Here 9 crystals that contain nitrogen are set side by side by their minimum optical phonon frequency, mean nearest-neighbour distance and maximum zone-centre phonon frequency without LO shift. Every value was computed with SevenNet-0 using SevenNet.

\begin{tabular}{lrrr}
\hline
crystal & min. optical phonon at Γ (cm⁻¹) & mean nearest-neighbour distance (Å) & max. phonon at Γ, no LO shift (cm⁻¹) \\
\hline
Sc4GaN5 (Immm) & 109.8 & 2.204 & 666.97 \\
ZrN (NiAs type) & 84.4 & 2.339 & 377.09 \\
V3Ga3N8 (P-6) & -68.8 & 1.815 & 823.11 \\
ZnGeN2 (R3m) & 128.2 & 1.893 & 740.85 \\
ZrNbN2 (P4/mmm) & -216.4 & 2.271 & 366.95 \\
GaBiN2 (P3m1) & 56.7 & 2.082 & 551.40 \\
Hf3Ge3N8 (P-6) & 65.7 & 1.917 & 806.43 \\
Zr7VN8 (P-3m1) & 66.0 & 2.289 & 484.87 \\
Hf2Ti2MoN5 (R3m) & 58.6 & 2.175 & 539.41 \\
\hline
\end{tabular}

In most cases, the crystals with the higher maximum zone-centre phonon frequency without LO shift turn out to be the ones with the smaller mean nearest-neighbour distance. Sc4GaN5 and GaBiN2 go against the tendency: Sc4GaN5 has the higher maximum zone-centre phonon frequency without LO shift of the two (666.97 cm⁻¹ against 551.40 cm⁻¹), while its mean nearest-neighbour distance is larger (2.204 Å against 2.082 Å). V3Ga3N8 has the smallest mean nearest-neighbour distance in the table (1.815 Å), and ZrN the largest (2.339 Å). A negative number in this table of phonon frequencies does not describe a real vibration at all. It stands for an imaginary frequency, and it shows that the structure is not stable in this arrangement.